**Computed change in volume per atom, density of states near the Fermi level and distance to the site's neighbours for point defects in crystals that contain zirconium**

The table below lists the change in volume per atom, density of states near the Fermi level and distance to the site's neighbours of 6 point defects in crystals that contain zirconium, calculated with HSEsol in the unnamed code.

```json
[
  {"crystal": "Zr5C3N2", "crystal structure": "R-3m", "defect": "Ti-doped, cell of 30 atoms", "change in volume (%)": -1.4, "DOS within 0.4 eV of the Fermi level (states/eV per atom)": 0.19, "mean distance to neighbours (Å)": 2.236},
  {"crystal": "ZrHf2C2", "crystal structure": "R-3m", "defect": "N-doped, cell of 35 atoms", "change in volume (%)": -0.6, "DOS within 0.4 eV of the Fermi level (states/eV per atom)": 0.38, "mean distance to neighbours (Å)": 2.282},
  {"crystal": "ZrB2", "crystal structure": "P6/mmm", "defect": "W-doped, cell of 24 atoms", "change in volume (%)": -2.3, "DOS within 0.4 eV of the Fermi level (states/eV per atom)": 0.14, "mean distance to neighbours (Å)": 2.477},
  {"crystal": "ScZr3Co8", "crystal structure": "R3m", "defect": "Lu-doped, cell of 48 atoms", "change in volume (%)": 0.5, "DOS within 0.4 eV of the Fermi level (states/eV per atom)": 0.76, "mean distance to neighbours (Å)": 2.852},
  {"crystal": "ZrAl2Ga", "crystal structure": "I4/mmm", "defect": "Zn-doped, cell of 36 atoms", "change in volume (%)": 0.1, "DOS within 0.4 eV of the Fermi level (states/eV per atom)": 0.27, "mean distance to neighbours (Å)": 2.902},
  {"crystal": "Zr5Si3", "crystal structure": "P6_3/mcm", "defect": "Sb-doped, cell of 48 atoms", "change in volume (%)": 0.9, "DOS within 0.4 eV of the Fermi level (states/eV per atom)": 0.37, "mean distance to neighbours (Å)": 2.970}
]
```

The density of states near the Fermi level ranges from 0.14 states/eV per atom for W-doped ZrB2 up to 0.76 states/eV per atom for Lu-doped ScZr3Co8. Crystals with a larger change in volume per atom mostly have a higher density of states near the Fermi level as well. Not every pair follows this. For Zn-doped ZrAl2Ga and N-doped ZrHf2C2 the change in volume per atom is 0.1 % and -0.6 %, and the density of states near the Fermi level is 0.27 states/eV per atom and 0.38 states/eV per atom, so Zn-doped ZrAl2Ga has the larger change in volume per atom but the lower density of states near the Fermi level.